Table of effective electron mass and minimum direct gap for crystals that contain aluminium

This table covers 9 crystals that contain aluminium. Its columns hold the effective electron mass and minimum direct gap, which we obtain from PBE calculations in SIESTA. The structures come from an earlier relaxation with LDA. We obtain the mean atomic mass from the formula alone, not from the calculations.

| crystal | structure | mean atomic mass (u) | electron mass (mₑ) | minimum direct gap (eV) |
|---|---|---|---|---|
| AlIn4As2P3 | R3m | 72.9 | 0.069 | 0.76 |
| GaAlSb2 | Cm | 85.1 | 0.092 | 0.63 |
| AlGa4As3P2 | R3m | 59.3 | 0.111 | 1.20 |
| ScAl2InN4 | P3m1 | 33.7 | 0.298 | 1.77 |
| ScZnAlO4 | R3m | 28.8 | 0.416 | 3.57 |
| ScAlInN3 | P3m1 | 38.1 | 0.533 | 2.29 |
| Sc2AlGaO6 | P-6m2 | 28.3 | 0.581 | 3.59 |
| ScAl2GaN4 | P3m1 | 28.1 | 0.883 | 3.03 |
| NbAlSiGeO8 | I-4m2 | 29.0 | 1.633 | 3.79 |

The effective electron mass is largest for NbAlSiGeO8 and smallest for AlIn4As2P3: 1.633 mₑ against 0.069 mₑ. The effective electron mass and the minimum direct gap mostly go up together in this table. Compare GaAlSb2 and AlIn4As2P3. The effective electron mass of GaAlSb2 is larger, 0.092 mₑ against 0.069 mₑ, but its minimum direct gap is smaller: 0.63 eV against 0.76 eV. If we take the 3 crystals that contain oxygen, their effective electron mass averages 0.877 mₑ. The rest average 0.331 mₑ.